This table covers 9 crystals of three elements. Its columns give the Poisson's ratio, Young's modulus and longitudinal speed of sound, computed with PBE+D3 using VASP.

| crystal | structure | Poisson's ratio | Young's modulus (GPa) | longitudinal speed of sound (km/s) |
|---|---|---|---|---|
| LiAsSe2 | C2/m | 0.22 | 47 | 3.4 |
| LaHS | P4/nmm | 0.27 | 107 | 4.9 |
| CsCuCl3 | cubic perovskite | 0.29 | 48 | 3.9 |
| CsPbCl3 | cubic perovskite | 0.30 | 32 | 3.3 |
| Al3SbAs2 | I-4m2 | 0.26 | 90 | 5.4 |
| ZnSiN2 | R-3m | 0.28 | 314 | 8.3 |
| ZnGeN2 | R-3m | 0.30 | 240 | 6.7 |
| CsCaCl3 | cubic perovskite | 0.26 | 42 | 4.2 |
| Zn2TeS | P-4m2 | 0.31 | 70 | 4.3 |

In the table, ZnSiN2 has the highest Young's modulus. That value is 314 GPa. At the other end sits CsPbCl3, with 32 GPa. Put the Young's modulus next to the longitudinal speed of sound. Where the Young's modulus is higher, the longitudinal speed of sound is mostly higher as well. Not every pair follows this. For LiAsSe2, the Young's modulus is 47 GPa, above the 42 GPa of CsCaCl3. But the longitudinal speed of sound of LiAsSe2 is 3.4 km/s, which is lower than the 4.2 km/s of CsCaCl3. Look at the 3 crystals that contain zinc. On average their Young's modulus is 208 GPa. For the rest it is 61 GPa.